Below are 11 crystals of space group P-31m that contain nitrogen. Their volume per atom, bulk modulus, lattice parameter c and shear modulus come from calculations with PBEsol in the unnamed plane-wave code.

| crystal | volume per atom (Å³) | bulk modulus (GPa) | c (Å) | shear modulus (GPa) |
|---|---|---|---|---|
| Cr2N | 9.3 | 316 | 4.36 | 157 |
| Ta2N | 13.1 | 304 | 4.92 | 157 |
| Ta6CN2 | 13.3 | 297 | 4.91 | 146 |
| V6CN2 | 10.3 | 281 | 4.49 | 141 |
| W2N | 12.1 | 359 | 4.79 | 140 |
| Zr6C5N | 12.6 | 237 | 5.38 | 140 |
| Mo2N | 12.0 | 323 | 4.77 | 138 |
| Nb6CN2 | 13.4 | 270 | 4.94 | 128 |
| Ti2N | 11.9 | 215 | 4.72 | 106 |
| Ti6NO2 | 11.8 | 207 | 4.73 | 105 |
| Mn2FeC6N6 | 12.9 | 75 | 6.42 | 33 |

In most cases, a larger volume per atom goes with a larger lattice parameter c. There may be exceptions. The trend does not hold for Ta6CN2 and Zr6C5N. Ta6CN2 has a volume per atom of 13.3 Å³ and Zr6C5N one of 12.6 Å³. Still, the lattice parameter c of Ta6CN2 is smaller: 4.91 Å against 5.38 Å. Nb6CN2 and Mn2FeC6N6 do not follow the trend either. The lattice parameter c of Nb6CN2 (4.94 Å) is smaller than the lattice parameter c of Mn2FeC6N6 (6.42 Å). This is even though the volume per atom of Nb6CN2 (13.4 Å³) is larger than that of Mn2FeC6N6 (12.9 Å³). We can follow one element down its group: V6CN2 4.49 Å, Nb6CN2 4.94 Å, Ta6CN2 4.91 Å. The lattice parameter c does not follow a single direction.